# Results for point defects in crystals that contain aluminium: substitution energy, distance to the site's neighbours and maximum atomic spin moment

The table below covers 7 point defects in crystals that contain aluminium. Its columns give the substitution energy, distance to the site's neighbours and maximum atomic spin moment. None of these values was measured. They come from PBEsol calculations in VASP.

```json
[
  {"crystal": "TiAlCo4", "crystal structure": "F-43m", "defect": "In-doped, cell of 24 atoms", "substitution energy (eV)": 1.009, "mean distance to neighbours (Å)": 2.792, "max. spin moment of an atom (μB)": 0.54},
  {"crystal": "Al2In2Sb3As", "crystal structure": "Pmm2", "defect": "Ti-doped, cell of 32 atoms", "substitution energy (eV)": 0.673, "mean distance to neighbours (Å)": 2.612, "max. spin moment of an atom (μB)": 0.77},
  {"crystal": "AlCo", "crystal structure": "WC type", "defect": "Ru-doped, cell of 36 atoms", "substitution energy (eV)": -0.138, "mean distance to neighbours (Å)": 2.607, "max. spin moment of an atom (μB)": 0.74},
  {"crystal": "Al2Cu", "crystal structure": "P-3m1", "defect": "Mn-doped, cell of 27 atoms", "substitution energy (eV)": 0.381, "mean distance to neighbours (Å)": 2.691, "max. spin moment of an atom (μB)": 2.43},
  {"crystal": "AlGaO3", "crystal structure": "R3c", "defect": "Zn-doped, cell of 40 atoms", "substitution energy (eV)": 3.056, "mean distance to neighbours (Å)": 2.066, "max. spin moment of an atom (μB)": 0.11},
  {"crystal": "Al2O3", "crystal structure": "R3m", "defect": "P-doped, cell of 35 atoms", "substitution energy (eV)": 8.644, "mean distance to neighbours (Å)": 2.296, "max. spin moment of an atom (μB)": 0.29},
  {"crystal": "Al3InO6", "crystal structure": "R3", "defect": "Cd-doped, cell of 40 atoms", "substitution energy (eV)": 3.058, "mean distance to neighbours (Å)": 2.207, "max. spin moment of an atom (μB)": 0.09}
]
```

The distance to the site's neighbours spans a range from 2.066 Å for Zn-doped AlGaO3 to 2.792 Å for In-doped TiAlCo4. Compare the distance to the site's neighbours with the maximum atomic spin moment. On the whole, a larger distance to the site's neighbours comes with a larger maximum atomic spin moment.

Take In-doped TiAlCo4 and Ti-doped Al2In2Sb3As. The distance to the site's neighbours of In-doped TiAlCo4 is larger, 2.792 Å against 2.612 Å. But its maximum atomic spin moment is smaller, 0.54 μB against 0.77 μB. Among the crystals that contain oxygen, 3 in all, the mean distance to the site's neighbours is 2.190 Å. Among the others it is 2.675 Å.